For 8 single layers, the in-plane Young's modulus, minimum direct gap and ionisation energy were calculated with PBEsol using SIESTA. The values are given below.

| crystal | in-plane Young's modulus (N/m) | minimum direct gap (eV) | ionisation energy (eV) |
|---|---|---|---|
| InCl3 | 16 | 3.9 | 7.944 |
| NbS2I2 | 41 | 1.4 | 5.403 |
| InTe | 43 | 1.7 | 5.452 |
| InSe | 49 | 1.7 | 6.051 |
| SnSe | 54 | 0.8 | 4.384 |
| InS | 55 | 2.0 | 6.427 |
| PbSb2Te4 | 80 | 1.1 | 5.094 |
| MoSe2 | 111 | 1.6 | 5.516 |

Of all entries, InCl3 has the highest ionisation energy, at 7.944 eV, while SnSe has the lowest ionisation energy, at 4.384 eV. Where a crystal has a higher ionisation energy than another, its minimum direct gap is in most cases larger as well. An exception is found for MoSe2 and InTe: MoSe2 has the higher ionisation energy of the two (5.516 eV against 5.452 eV), yet its minimum direct gap is smaller (1.6 eV against 1.7 eV). The 4 crystals that contain indium have a mean ionisation energy of 6.468 eV. For the remaining crystals it is 5.099 eV.